# Shear modulus and Debye temperature of crystals of three elements

Using SIESTA with PBE, we calculated the shear modulus and Debye temperature of 10 crystals of three elements. The table summarises these values.

```
crystal,shear modulus (GPa),elastic Debye temperature (K)
HgCdTe2 (P-4m2),15.40,155
Na3SbSe4 (I-43m),7.90,159
InAu2Pd (Pmmm),30.55,189
Pb2SeS (P4/mmm),28.38,209
FeAgAs (P4/nmm),37.66,283
ZnCdO2 (R3m),26.42,289
Li2MgSn (P4/mmm),21.17,308
Al2GaAs3 (I-4m2),39.99,361
Al4As3P (I-42m),41.68,415
CaRuO3 (cubic perovskite),71.45,538
```

Crystals with a higher Debye temperature mostly have a higher shear modulus as well, although this is a tendency rather than a strict rule. Not every pair follows this. Although Li2MgSn has a higher Debye temperature than InAu2Pd (308 K against 189 K), its shear modulus is lower (21.17 GPa against 30.55 GPa). CaRuO3 has the highest shear modulus of the table, 71.45 GPa. At the other end is Na3SbSe4, with 7.90 GPa.